**Calculated maximum atomic spin moments for crystals of space group P3m1 that contain selenium**

I calculated the maximum atomic spin moments of 10 crystals of space group P3m1 that contain selenium with r2SCAN, using the unnamed code, and the table lists the results. The structures used here had been relaxed beforehand with rVV10, not with the method of the calculations themselves. Unlike the other columns, the mean atomic mass comes from the formula and not from any calculation.

| crystal | mean atomic mass (u) | max. spin moment of an atom (μB) |
|---|---|---|
| Re2SeS3 | 91.26 | 0.624 |
| Re3WTe3Se5 | 126.68 | 0.799 |
| VRe3Se2S6 | 79.99 | 0.859 |
| Re3WTe6Se2 | 138.83 | 0.903 |
| VW3Se2S6 | 79.40 | 0.950 |
| Ti3VSe2S6 | 45.40 | 1.032 |
| Ta3VSe2S6 | 78.67 | 1.038 |
| VMoSe3S | 69.31 | 1.085 |
| V2Sn2TeSeS6 | 61.52 | 1.372 |
| TaVSn2TeSeS6 | 72.35 | 1.409 |

Where one crystal has a larger maximum atomic spin moment than another, its mean atomic mass is usually lower. The tendency does not hold for TaVSn2TeSeS6 and Ti3VSe2S6: with 1.409 μB the maximum atomic spin moment of TaVSn2TeSeS6 is larger than the 1.032 μB of Ti3VSe2S6, while the mean atomic mass of TaVSn2TeSeS6, 72.35 u, is higher than that of Ti3VSe2S6, 45.40 u. Likewise, Re3WTe6Se2 runs against the tendency when set beside Re2SeS3: its maximum atomic spin moment is larger (0.903 μB against 0.624 μB), while its mean atomic mass is higher (138.83 u against 91.26 u).